# Comparing band gaps across crystals that contain tin

We calculated the band gaps of 12 crystals that contain tin with mBJ. The calculations were run in VASP. The results are in the table. Before these calculations, the structures had been relaxed with a different method, LDA. Unlike the other columns, the mean atomic mass is not calculated. It is taken from the formula.

| crystal | structure | band gap (eV) | mean atomic mass (u) |
|---|---|---|---|
| Si2SnO6 | C2 | 5.60 | 30.10 |
| SnAs2O7 | P2_1/c | 4.07 | 38.05 |
| GeSnN2 | Ima2 | 0.98 | 54.84 |
| Sn3N4 | P31c | 1.66 | 58.88 |
| HfGeSn2N4 | Cm | 1.52 | 68.07 |
| SnPbO3 | Amm2 | 2.80 | 74.78 |
| HfSnPb2O6 | P4/mmm | 3.67 | 80.76 |
| Cd2Sn2Se3S | R3m | 0.44 | 91.40 |
| SnPbTeS | P4/mmm | 0.00 | 121.39 |
| Sn2Pb2Te2SeS | P4/mmm | 0.00 | 127.26 |
| W2MoSn6 | C222 | 0.25 | 130.65 |
| WSn2 | P6_222 | 0.22 | 140.42 |

Crystals with a larger band gap mostly have a lower mean atomic mass. This is a trend, not a strict rule. An exception is HfSnPb2O6. Its band gap is larger than that of GeSnN2, at 3.67 eV against 0.98 eV. Its mean atomic mass is higher, though, at 80.76 u against 54.84 u. The same happens with W2MoSn6 and SnPbTeS. W2MoSn6 has a larger band gap than SnPbTeS, 0.25 eV compared with 0.00 eV. Its mean atomic mass is higher, though: 130.65 u compared with 121.39 u. The 4 crystals that contain oxygen have a mean band gap of 4.04 eV. For the rest, the mean is 0.63 eV.